Calculations with PET-MAD-S 1.6, run in UPET, supplied the density and mean nearest-neighbour distance of the 15 crystals of space group C222 collected in the table below. The mean atomic mass shown alongside follows from the formula alone and is not a calculated result.

```
crystal      mean atomic mass (u)  density (g/cm³)  mean nearest-neighbour distance (Å)
ZnBe2H6                      9.94            1.607                                 1.45
Be2CuH6                      9.74            2.002                                 1.46
Ti8CN3                      36.41            4.741                                 2.04
Sr2YTaF12                   42.07            4.967                                 2.11
V2Cl                        45.78            5.084                                 2.39
Si2Ge3Pb                    80.21            5.447                                 2.47
Ti2TaVSi8                   46.03            5.623                                 2.50
Ti2SiGe                     49.11            4.992                                 2.53
Ti2MoSi6                    40.02            4.898                                 2.53
In6AsP5                     76.56            4.861                                 2.56
TiTa2Si4Ge2                 74.15            8.383                                 2.57
InPd2Ge                    100.07            9.587                                 2.61
NbW2Ge6                     99.60           10.803                                 2.64
Ti2TaAl6                    48.73            4.924                                 2.71
AuHgSn8                    134.72            8.462                                 2.92
```

There is a general trend linking the two properties. Crystals whose mean atomic mass is higher mostly have a density that is higher too. Not every crystal follows suit. Although In6AsP5 exceeds V2Cl in mean atomic mass, with 76.56 u against 45.78 u, its density of 4.861 g/cm³ is lower than that of V2Cl, which is 5.084 g/cm³. The lower density of In6AsP5 despite its heavier atoms follows from how much space they fill. Each atom takes up 26.16 Å³ on average, whereas in V2Cl it is 14.95 Å³, and this difference decides the comparison. Among the 5 entries that contain germanium, the mean density is 7.842 g/cm³, while for the others it is 4.717 g/cm³.